Computed distance to the site's neighbours, maximum atomic spin moment and gap between filled and empty levels of point defects in crystals that contain silicon

The table lists the distance to the site's neighbours, maximum atomic spin moment and gap between filled and empty levels of 7 point defects in crystals that contain silicon, which we calculate with PBEsol in the unnamed plane-wave code.

| crystal | crystal structure | defect | mean distance to neighbours (Å) | max. spin moment of an atom (μB) | gap between filled and empty levels (eV) |
|---|---|---|---|---|---|
| In2Si2O7 | C2/m | As-doped, cell of 44 atoms | 2.23 | 0.30 | 0.554 |
| SiGe3O8 | C2 | In-doped, cell of 48 atoms | 2.02 | 0.18 | 0.000 |
| ZnAg2SiO4 | Pc | Cu-doped, cell of 32 atoms | 2.01 | 0.47 | 0.285 |
| ZnSi2SnO7 | C2 | Sb-doped, cell of 33 atoms | 2.00 | 0.14 | 0.000 |
| SnSiO4 | I-4 | Ag-doped, cell of 30 atoms | 1.95 | 0.16 | 0.000 |
| SiO2 | rutile | 3.12% N, +1% biaxial strain in the (001) plane | 1.81 | 0.52 | 0.721 |
| ZrHfSi2O8 | I-4m2 | B-doped, cell of 48 atoms | 1.49 | 0.14 | 0.131 |

Crystals with a larger maximum atomic spin moment mostly have a larger gap between filled and empty levels as well. A comparison of In-doped SiGe3O8 and B-doped ZrHfSi2O8 runs against this tendency. In-doped SiGe3O8 has the larger maximum atomic spin moment of the two (0.18 μB against 0.14 μB), while its gap between filled and empty levels (0.000 eV) is smaller than that of B-doped ZrHfSi2O8 (0.131 eV).